Values of formation energy and estimated Vickers hardness were calculated for 16 crystals that contain phosphorus using MACE-MPA-0 in MACE 0.3.16 and are tabulated here. The column for mean atomic mass is derived from the formula of each crystal and involves no calculation.

| crystal | formation energy (eV/atom) | mean atomic mass (u) | estimated Vickers hardness (GPa) |
|---|---|---|---|
| InBAsP (I2_12_12_1) | 0.0709 | 57.88 | 3.4 |
| Al4B4As3P5 (P3m1) | -0.1499 | 33.18 | 6.0 |
| GaIn3Sb2P2 (Amm2) | -0.1507 | 89.96 | 3.2 |
| In4SbAs2P (Pmm2) | -0.1984 | 95.23 | 3.1 |
| In3As2P (Imm2) | -0.2464 | 87.55 | 3.6 |
| GaIn4AsP4 (Imm2) | -0.2565 | 72.78 | 4.3 |
| Ga5As2P2N (R3m) | -0.2613 | 57.44 | 4.5 |
| GaIn2P3 (P3m1) | -0.2670 | 65.38 | 4.7 |
| AlGaIn3As2P3 (Pm) | -0.2988 | 68.39 | 4.3 |
| AlGa3In4P8 (P3m1) | -0.3276 | 58.95 | 5.2 |
| Ga6PN5 (P31m) | -0.3648 | 43.28 | 10.6 |
| Ga3As2P (I-4m2) | -0.3713 | 65.00 | 5.8 |
| Ga3As2P (Imm2) | -0.3839 | 65.00 | 6.0 |
| Al3SbAsP (Imm2) | -0.3843 | 51.43 | 5.1 |
| BP (wurtzite) | -0.4000 | 20.89 | 15.4 |
| Ga3AsP2 (I-4m2) | -0.4010 | 57.67 | 6.3 |

The estimated Vickers hardness ranges from 3.1 GPa for In4SbAs2P to 15.4 GPa for BP. Ranked by estimated Vickers hardness, the crystals largely fall in the reverse order in mean atomic mass, but the match is not exact. Ga3As2P (Imm2) is an exception to this: its estimated Vickers hardness is higher than that of Ga5As2P2N (6.0 GPa against 4.5 GPa), yet its mean atomic mass is higher (65.00 u against 57.44 u). A further case concerns GaIn2P3 and InBAsP. Here GaIn2P3 has the higher estimated Vickers hardness, 4.7 GPa against 3.4 GPa for InBAsP, and its mean atomic mass (65.38 u) is still higher than that of InBAsP (57.88 u). Splitting the table, the 8 crystals that contain indium give a mean estimated Vickers hardness of 4.0 GPa and the others a mean of 7.5 GPa.

Some of these crystals exist only on paper. Calculations of this kind do not tell whether all of them can be made.